The table below lists the band gaps of 10 crystals of space group R3, which I calculated with LDA in FLEUR MaX-R8.1. The geometries used here come from an earlier relaxation with PBE+D3(BJ), which is a different method. Unlike the other values, the mean atomic mass follows from the chemical formula and not from the calculations.

\begin{tabular}{lrr}
\hline
crystal & band gap (eV) & mean atomic mass (u) \\
\hline
ZrHfTiSe6 & 0.000 & 87.9 \\
TiPbI6 & 0.775 & 127.1 \\
LuScCl6 & 3.707 & 54.1 \\
Sn3Se5S & 0.327 & 87.0 \\
ZrHfTiTe6 & 0.000 & 120.4 \\
TiPbBr6 & 1.379 & 91.8 \\
BiSbI6 & 2.028 & 136.5 \\
LaAsI6 & 2.360 & 121.9 \\
LaYI6 & 2.597 & 123.7 \\
YScCl6 & 3.759 & 43.3 \\
\hline
\end{tabular}

A plot of band gap against mean atomic mass for these crystals would show no clear trend. For ZrHfTiTe6 and LaAsI6 the mean atomic mass is nearly the same, 120.4 u and 121.9 u, whereas the band gap is clearly different, 0.000 eV and 2.360 eV. The 4 crystals that contain titanium have a mean band gap of 0.538 eV, the others one of 2.463 eV. Band gaps calculated with LDA are usually smaller than measured ones.